Calculated volume per atom and density of crystals that contain germanium

For 11 crystals that contain germanium, the volume per atom and density were computed with PET-MAD-S 1.6. The program used was UPET 0.3.1. The table summarises the results. The mean atomic mass is included for comparison. It is fixed by the formula and is not a computed result.

| crystal | structure | volume per atom (Å³) | mean atomic mass (u) | density (g/cm³) |
|---|---|---|---|---|
| CsKGe2I6 | R3m | 44.0 | 107.87 | 4.069 |
| LiTlGe | P6_3mc | 22.2 | 94.65 | 7.069 |
| CuAg5Ge2 | Pm | 16.6 | 93.52 | 9.360 |
| Ge5Sn3 | Cm | 27.8 | 89.91 | 5.372 |
| SrPd2Ge2 | I4/mmm | 19.9 | 89.14 | 7.433 |
| GaGe | wurtzite | 22.6 | 71.18 | 5.230 |
| TiNiGe | Pnma | 13.8 | 59.73 | 7.207 |
| SiGe | P-6m2 | 21.4 | 50.36 | 3.910 |
| Si6GeSn | Pm | 22.1 | 44.98 | 3.379 |
| NaAlGe | P4/nmm | 20.9 | 40.87 | 3.240 |
| Si7Ge | R3m | 20.5 | 33.65 | 2.732 |

The density ranges from 2.732 g/cm³ for Si7Ge to 9.360 g/cm³ for CuAg5Ge2. There is a general tendency for the density to be higher where the mean atomic mass is higher. The tendency does not hold for every pair. Compare CsKGe2I6 and SrPd2Ge2: CsKGe2I6 has the higher mean atomic mass (107.87 u against 89.14 u), while its density is lower (4.069 g/cm³ against 7.433 g/cm³). The comparison of CsKGe2I6 and SrPd2Ge2 shows that heavier atoms do not always mean a higher density. The volume per atom of CsKGe2I6 is 44.0 Å³, while that of SrPd2Ge2 is 19.9 Å³. Dividing mass by volume per atom, we find that the extra room taken by the atoms of CsKGe2I6 gives it the lower density.